Calculations with PBE in CP2K provide the density of states near the Fermi level and work function of the 7 films that contain copper shown in the table below. The structures used here are those obtained from a previous relaxation with PBEsol.

| crystal | crystal structure | film | DOS within 0.2 eV of the Fermi level (states/eV per atom) | work function (eV) |
|---|---|---|---|---|
| Al2Cu(10-10) | CdI2 type | 7.4 Å | 0.3 | 4.258 |
| TaCu(10-10) | R-3m | 5.6 Å | 0.9 | 4.471 |
| CuAu(110) | P4/mmm | 12.0 Å | 0.4 | 5.000 |
| Al4CuAu(100) | I422 | 9.2 Å | 0.3 | 4.164 |
| YCu(110) | CsCl type | 7.3 Å | 0.9 | 3.227 |
| CuO(101) | P4_2/mmc | 10.1 Å | 0.6 | 5.456 |
| CuAuSn2(11-20) | P-3m1 | 6.3 Å | 0.5 | 4.437 |

Within this set of crystals, the density of states near the Fermi level does not appear to depend on the work function in any systematic way. For TaCu(10-10) and CuAuSn2(11-20) the work function is practically the same (4.471 eV and 4.437 eV), whereas the density of states near the Fermi level is not (0.9 states/eV per atom and 0.5 states/eV per atom). The work function ranges from 3.227 eV for YCu(110) to 5.456 eV for CuO(101).